In this table you will find 7 films with (100) faces. I computed their electron affinity, ionisation energy and band gap with WC, running Quantum ESPRESSO. Before these calculations, the structures had been relaxed with another method, namely r2SCAN.

| crystal | crystal structure | film | electron affinity (eV) | ionisation energy (eV) | band gap (eV) |
|---|---|---|---|---|---|
| HfSiO4(100) | P-42_1m | 6.7 Å | 4.2 | 7.8 | 3.56 |
| SrZrO3(100) | Pnma | 8.7 Å | 2.3 | 5.8 | 3.53 |
| K2HBrO(100) | P2_1/m | 12.6 Å | 1.1 | 4.5 | 3.39 |
| BiPO4(100) | Cmcm | 10.5 Å | 4.1 | 7.3 | 3.18 |
| CdPb2S3(100) | Immm | 8.0 Å | 3.4 | 4.7 | 1.28 |
| Pb2SeS(100) | Pmn2_1 | 8.6 Å | 3.4 | 4.6 | 1.11 |
| Ge(100) | P4_32_12 | 14.8 Å, H-capped | 3.9 | 4.8 | 0.92 |

- At one end of the range in electron affinity stands HfSiO4(100) with 4.2 eV, at the other K2HBrO(100) with 1.1 eV.
- On the whole, crystals with a higher ionisation energy also have a larger electron affinity, though the rule is not strict.
- I would point to SrZrO3(100) and CdPb2S3(100) as a case that goes against this. Although SrZrO3(100) has the higher ionisation energy (5.8 eV, compared with 4.7 eV), its electron affinity (2.3 eV) is smaller than that of CdPb2S3(100) (3.4 eV).